Band gaps in a set of crystals that contain tin

The 9 crystals that contain tin in the table below are compared by their band gaps, which were computed with CP2K 2026.2 at the PBE+D3 level. The geometries were not relaxed as part of these calculations, but had been relaxed beforehand with PBE. Unlike the other columns, the mean atomic mass was not calculated but taken from the formula of each crystal.

| crystal | structure | mean atomic mass (u) | band gap (eV) |
|---|---|---|---|
| Si3GeSn2N8 | Pm | 36.17 | 1.9 |
| SrCaSn2O6 | I-42m | 46.11 | 1.7 |
| SnC | R3m | 65.36 | 1.5 |
| Ca2SnTeO6 | C2/m | 42.25 | 1.4 |
| SnC | zinc blende | 65.36 | 1.2 |
| SrSnO3 | cubic perovskite | 50.87 | 0.8 |
| CdSnO3 | R32 | 55.82 | 0.4 |
| Cu3Ag3Sn2 | Pm | 93.96 | 0.0 |
| Cu2AgAuSn2 | I4mm | 111.56 | 0.0 |

There is a tendency in the table for a higher mean atomic mass to go together with a smaller band gap, even if not every crystal fits it. One exception can be seen when comparing SnC (R3m) with SrSnO3. Although SnC (R3m) has the higher mean atomic mass (65.36 u against 50.87 u), its band gap of 1.5 eV is larger than that of SrSnO3, which is 0.8 eV.

This type of calculation does not reveal whether each of these crystals can be made, and some of them have only been proposed on paper.